**Table of work function and density of states near the Fermi level for films with (10-11) faces**

Listed are 10 films with (10-11) faces and their work function and density of states near the Fermi level. The calculations used LDA and were carried out in VASP. The crystal structures were relaxed beforehand with PBEsol.

\begin{tabular}{lrrrr}
\hline
crystal & crystal structure & film & work function (eV) & DOS within 0.2 eV of the Fermi level (states/eV per atom) \\
\hline
Li3Ga2(10-11) & R-3m & 10.9 Å & 3.2 & 0.27 \\
BaTl2(10-11) & P6\_3/mmc & 8.0 Å & 3.4 & 0.76 \\
MgB2(10-11) & – & 11 Å, Mg at the surface & 3.8 & 0.27 \\
Mg3Sc2B10(10-11) & – & 11 Å, Sc at the surface & 4.0 & 0.25 \\
Ta2VN3(10-11) & P-62m & 9.6 Å & 4.2 & 0.42 \\
Fe4Sn3Pb(10-11) & – & 8 Å, Pb at the surface & 4.4 & 1.09 \\
Mg3Al2B10(10-11) & – & 11 Å, Al at the surface & 4.6 & 0.25 \\
FeSn(10-11) & – & 8 Å, Sn at the surface & 4.7 & 1.11 \\
Mg3Au2B10(10-11) & – & 11 Å, Au at the surface & 4.9 & 0.17 \\
CoRh(10-11) & R-3m & 9.0 Å & 5.2 & 1.54 \\
\hline
\end{tabular}

CoRh(10-11) has the largest work function in the table, 5.2 eV. The smallest work function belongs to Li3Ga2(10-11), at 3.2 eV. The work function and the density of states near the Fermi level show no clear relation in this table.